### Values of change in volume per atom and substitution energy for a set of point defects in crystals that contain selenium

Below are the change in volume per atom and substitution energy of 14 point defects in crystals that contain selenium. None of these numbers comes from experiment. They were all calculated in UPET at the PET-OMat-S+D3(BJ) level.

```
crystal     crystal structure                                                                defect  change in volume (%)  substitution energy (eV)
SnSeS                    P3m1  Cl-doped, −1.2% biaxial strain in the (0001) plane, cell of 27 atoms                -0.515                     -1.19
MgZnSe2                  R-3m                                            Br-doped, cell of 52 atoms                 0.442                     -0.71
Sb2TeSe2                  R3m                                            Cl-doped, cell of 35 atoms                 0.729                     -0.70
WMoSe2S2                P-6m2                                            Sc-doped, cell of 24 atoms                 0.766                     -0.43
Mg2TeSe                 P-4m2                                            Br-doped, cell of 32 atoms                -0.530                     -0.22
Zn2Hg2SeS3               P3m1                                            Cd-doped, cell of 48 atoms                 1.005                      0.10
BiSbTeSe2                 R3m                                            As-doped, cell of 35 atoms                -1.748                      0.54
Ga4Se3S                  P3m1                                            Te-doped, cell of 32 atoms                 1.575                      0.68
Ga3InSe4                 P3m1                                            Cd-doped, cell of 48 atoms                -0.628                      0.74
Al2Se3                     Cc                                            Te-doped, cell of 30 atoms                 1.435                      0.88
GaSe                 P6_3/mmc                                            Fe-doped, cell of 32 atoms                -0.557                      1.77
In2SeS                     Pm                                            Sb-doped, cell of 32 atoms                 2.105                      1.93
ZrHfSnSe6                P3m1                                            As-doped, cell of 36 atoms                -0.529                      2.06
Hf2SeS3                  P3m1                                            As-doped, cell of 24 atoms                 0.192                      2.86
```

Which crystal has the largest change in volume per atom? It is Sb-doped In2SeS, at 2.105 %. The smallest belongs to As-doped BiSbTeSe2, at -1.748 %. Look at the change in volume per atom and substitution energy columns side by side. No clear trend appears in this set.

We treat neutral defects only. Their energies assume the atoms come from, or go to, the pure elements.